For 9 crystals of three elements, the density and transverse speed of sound were computed with MACE-MPA-0 in MACE 0.3.16. The table shows them.

```
crystal            density (g/cm³)  transverse speed of sound (km/s)
GdCdHg (P6_3/mmc)           10.394                              1.72
CuAu3Sn4 (C2/m)             10.302                              1.30
HfTiSe4 (Pc)                 6.880                              1.91
Ba3In2O6 (I4/mmm)            6.150                              2.37
Sn6SeS5 (P-3m1)              5.151                              1.99
Ti2AlCu (P4/mmm)             5.112                              3.17
ScNbO4 (P2_1/c)              4.960                              4.32
ScNbO4 (Pmc2_1)              4.878                              3.81
MgBe3O4 (Pm)                 2.888                              5.58
```

There is a tendency for the transverse speed of sound to be lower in crystals whose density is higher. GdCdHg and CuAu3Sn4 go against this. The density of GdCdHg is higher (10.394 g/cm³ against 10.302 g/cm³), but its transverse speed of sound is higher (1.72 km/s against 1.30 km/s).